We calculated the formation energy, mean nearest-neighbour distance and band gap of 15 crystals of space group C2 with r2SCAN, using VASP, and collected the results in the table. You can get the mean atomic mass from the formula alone, without any calculation of the crystal.

<table>
<tr><th>crystal</th><th>formation energy (eV/atom)</th><th>mean nearest-neighbour distance (Å)</th><th>mean atomic mass (u)</th><th>band gap (eV)</th></tr>
<tr><td>SiO2</td><td>−2.9898</td><td>1.6135</td><td>20</td><td>6.454</td></tr>
<tr><td>ZrHfTi2Si4Ge4</td><td>−0.4321</td><td>2.6290</td><td>64</td><td>0.000</td></tr>
<tr><td>Rb4Ni3Pd3S8</td><td>−0.8814</td><td>2.5170</td><td>61</td><td>1.141</td></tr>
<tr><td>Zr2SiGe3</td><td>−0.5253</td><td>2.7112</td><td>71</td><td>0.000</td></tr>
<tr><td>K2GePbO4</td><td>−1.7272</td><td>2.0744</td><td>53</td><td>3.282</td></tr>
<tr><td>AlGaInSbAs2</td><td>−0.3664</td><td>2.5414</td><td>81</td><td>0.521</td></tr>
<tr><td>Al3Mo3Si2Ge</td><td>−0.3594</td><td>2.5796</td><td>55</td><td>0.000</td></tr>
<tr><td>AlGaCu2Te2Se2</td><td>−0.5046</td><td>2.4725</td><td>80</td><td>0.858</td></tr>
<tr><td>Al5BO</td><td>−0.4521</td><td>1.9658</td><td>23</td><td>0.000</td></tr>
<tr><td>Nb3AsP2</td><td>−0.9949</td><td>2.5434</td><td>69</td><td>0.000</td></tr>
<tr><td>Ge2SnS6</td><td>−0.3427</td><td>2.2460</td><td>51</td><td>2.009</td></tr>
<tr><td>HfTi3Si4Ge4</td><td>−0.4299</td><td>2.5737</td><td>60</td><td>0.000</td></tr>
<tr><td>Cd4GeSn3As8</td><td>−0.1839</td><td>2.5741</td><td>92</td><td>0.000</td></tr>
<tr><td>V2Si3Ge</td><td>−0.3204</td><td>2.4777</td><td>43</td><td>0.000</td></tr>
<tr><td>LaYSi2O7</td><td>−3.5224</td><td>1.7531</td><td>36</td><td>5.329</td></tr>
</table>

Start with the extremes: the mean nearest-neighbour distance is largest for Zr2SiGe3, at 2.7112 Å, and smallest for SiO2, at 1.6135 Å. In most cases a crystal with a larger band gap than another has a smaller mean nearest-neighbour distance. One pair that goes against it is Rb4Ni3Pd3S8 (band gap 1.141 eV, mean nearest-neighbour distance 2.5170 Å) and Al5BO (band gap 0.000 eV, mean nearest-neighbour distance 1.9658 Å). Rb4Ni3Pd3S8 has the larger band gap, yet its mean nearest-neighbour distance is larger.